Results for single layers: band gap, electron affinity and ionisation energy

This table gives the band gap, electron affinity and ionisation energy of 8 single layers as calculated with PBEsol in GPAW. Structural relaxation was not part of these runs. It had been done before, with LDA.

```
crystal  band gap (eV)  electron affinity (eV)  ionisation energy (eV)
PbTe             1.136                     3.2                   4.368
SnTe             0.514                     3.4                   3.896
GeTe             0.649                     3.4                   4.052
In2Se3           1.345                     3.9                   5.284
As2Se3           0.770                     4.2                   4.922
Sb2Se3           0.782                     4.2                   4.971
Bi2Se3           1.148                     4.2                   5.373
TaVPbS6          0.487                     5.6                   6.095
```

Crystals with a higher ionisation energy tend to have a larger electron affinity as well. In2Se3 and As2Se3 go against this tendency: In2Se3 has the higher ionisation energy (5.284 eV against 4.922 eV), yet its electron affinity is smaller, 3.9 eV against 4.2 eV.